# Films with (001) faces that contain indium and their mean nearest-neighbour distance, band gap and surface energy

The mean nearest-neighbour distance, band gap and surface energy given below for 11 films with (001) faces that contain indium were obtained from r2SCAN calculations performed with VASP 6.6.1.

| crystal | crystal structure | film | mean nearest-neighbour distance (Å) | band gap (eV) | surface energy (J/m²) |
|---|---|---|---|---|---|
| AlGaInN3(001) | P2_1 | 9.8 Å | 1.90 | 2.010 | 2.1 |
| TaInO4(001) | P2/c | 5.2 Å | 1.91 | 3.324 | 1.4 |
| NbInO4(001) | P2/c | 7.7 Å | 1.93 | 3.076 | 1.4 |
| In2O3(001) | C2/m | 6.6 Å | 2.15 | 1.429 | 0.9 |
| In2AsP(001) | P2_13 | 11.1 Å | 2.54 | 0.804 | 0.5 |
| InAs(001) | Pa-3 | 3.8 Å | 2.59 | 1.972 | 0.3 |
| In3Ru(001) | P4_2/mnm | 10.8 Å | 2.68 | 0.000 | 1.4 |
| MgInBr3(001) | Pnma | 7.6 Å | 2.73 | 3.511 | 0.1 |
| InCl(001) | Cmcm | 13.4 Å | 2.81 | 1.973 | 0.1 |
| InI(001) | Cmcm | 4.7 Å | 3.16 | 2.290 | 0.1 |
| In(001) | bcc | 9.3 Å | 3.20 | 0.000 | 0.4 |

On the whole, the mean nearest-neighbour distance tends to be smaller where the surface energy is higher. The trend does not hold for In(001) and MgInBr3(001). The surface energy is higher for In(001) (0.4 J/m²) than for MgInBr3(001) (0.1 J/m²), but the mean nearest-neighbour distance of In(001), 3.20 Å, is larger than the 2.73 Å of MgInBr3(001). The same departure from the trend is seen for In3Ru(001) and In2O3(001): the surface energy is higher for In3Ru(001) (1.4 J/m²) than for In2O3(001) (0.9 J/m²), but the mean nearest-neighbour distance of In3Ru(001) (2.68 Å) is larger than that of In2O3(001) (2.15 Å).